This report covers 8 crystals of space group P4_2/mnm. Their effective electron mass and minimum direct gap were obtained from GLLB-SC calculations carried out in GPAW and are given in the following table. Structural relaxation had been carried out in advance with r2SCAN, and the resulting geometries were used as given.

```
crystal  electron mass (mₑ)  minimum direct gap (eV)
Ga3Ru                   0.8                     1.03
Ga3Os                   0.6                     1.41
BeO                     0.6                    10.95
BeS                     0.5                     5.94
BeSe                    0.5                     5.10
MgO                     0.4                     7.14
ZnO                     0.3                     2.35
CdO                     0.2                     0.97
```

The data do not show any evident connection between the effective electron mass and the minimum direct gap. Averaged over the 4 crystals that contain oxygen, the effective electron mass is 0.4 mₑ. For the remaining crystals the mean is 0.6 mₑ. The effective electron mass ranges from 0.2 mₑ for CdO to 0.8 mₑ for Ga3Ru.